**Computed change in volume per atom and distance to the site's neighbours for point defects in crystals that contain tellurium**

Below are 7 point defects in crystals that contain tellurium with their change in volume per atom and distance to the site's neighbours, each calculated with PET-OMat-S using UPET.

```
crystal      crystal structure                      defect  change in volume (%)  mean distance to neighbours (Å)
Cu5Sn2Te7                   C2                      10% In                 3.449                           2.8582
Cd4TeSe3                    Cm                      25% Sb                 1.734                           2.8518
CdTe               zinc blende  Hf-doped, cell of 32 atoms                 1.085                           2.7859
AlAgTe2                  I-42d  Bi-doped, cell of 32 atoms                 0.533                           2.7865
Mg2ZnCd3Te6               C222  Ga-doped, cell of 24 atoms                −0.482                           2.7725
Mg8TeSeS6                   Cm                    6.25% Al                −0.715                           2.3259
Zn5CdTe6                    Cm  As-doped, cell of 24 atoms                −1.733                           2.4389
```

Crystals with a larger change in volume per atom mostly have a larger distance to the site's neighbours as well, though the trend is not strict. Compare Hf-doped CdTe and Bi-doped AlAgTe2. The change in volume per atom is larger for Hf-doped CdTe (1.085 % against 0.533 %), but the distance to the site's neighbours of Hf-doped CdTe is smaller (2.7859 Å against 2.7865 Å), contrary to the trend.